Each row of the table is one of 9 crystals of space group P-3m1 that contain carbon. The columns give the volume per atom and formation energy from PBE calculations. CP2K 2026.2 was used for all of them.

\begin{tabular}{lrr}
\hline
crystal & volume per atom (Å³) & formation energy (eV/atom) \\
\hline
HfNb2CN2 & 11.368 & -1.20 \\
Hf2TiC3 & 11.628 & -0.99 \\
Hf2TaC2N & 11.654 & -1.31 \\
Hf3CN2 & 11.906 & -1.65 \\
Zr2HfCN2 & 12.395 & -1.59 \\
Zr2HfC3 & 12.763 & -0.98 \\
TaCrWC & 13.108 & 0.04 \\
Rb2PtC2 & 27.422 & -0.11 \\
Rb2PdC2 & 27.538 & 0.00 \\
\hline
\end{tabular}

The formation energy and the volume per atom tend to go together. A higher formation energy mostly comes with a larger volume per atom. HfNb2CN2 and Hf3CN2 do not fit the tendency. HfNb2CN2 has a higher formation energy (-1.20 eV/atom, against -1.65 eV/atom for Hf3CN2). Its volume per atom is smaller all the same (11.368 Å³, against 11.906 Å³). Hf2TiC3 and Zr2HfCN2 give another counterexample. Here Hf2TiC3 has a higher formation energy than Zr2HfCN2, at -0.99 eV/atom versus -1.59 eV/atom. But the volume per atom of Hf2TiC3 is smaller, at 11.628 Å³ versus 12.395 Å³. The 6 crystals that contain hafnium have a mean formation energy of -1.29 eV/atom. The others have a mean of -0.02 eV/atom. The highest formation energy in the table is that of TaCrWC. The lowest is that of Hf3CN2.

PBE usually gives volumes slightly larger than measured. Densities therefore come out slightly too low.